### Results for crystals that contain tin: volumes per atom

The table below lists the volumes per atom of 10 crystals that contain tin, calculated with PET-MAD-S 1.6 in UPET. The column for mean atomic mass came from the formula alone, not from the calculations.

```
crystal              mean atomic mass (u)  volume per atom (Å³)
MgCdSn2O6 (R3)                       47.0                 12.07
Cu2SnO3 (Imm2)                       49.0                 12.80
SnO2 (P4_2/nmc)                      50.2                 11.43
Si3Sn (Pmn2_1)                       50.7                 23.43
Sr3Zr3Sn2C2 (P-4m2)                  79.8                 23.53
SiSn2 (Imma)                         88.5                 29.70
CuAg2Sn (Pmmn)                       99.5                 17.29
CuAg2Sn (Pm)                         99.5                 17.32
ZnSnTe2 (P4/mmm)                    109.8                 27.90
Cs2SnI5Br (I4mm)                    122.1                 43.67
```

Of the crystals in the table, Cs2SnI5Br had the largest volume per atom (43.67 Å³) and SnO2 the smallest volume per atom (11.43 Å³). There was a general trend in the table for the mean atomic mass to be higher when the volume per atom was larger. An exception to this was found in Sr3Zr3Sn2C2 compared with CuAg2Sn (Pmmn): 23.53 Å³ against 17.29 Å³ for the volume per atom, which is larger for Sr3Zr3Sn2C2, but 79.8 u against 99.5 u for the mean atomic mass, which is lower for Sr3Zr3Sn2C2. We split the table into the 3 crystals that contain oxygen and the rest. Their mean volumes per atom were 12.10 Å³ and 26.12 Å³.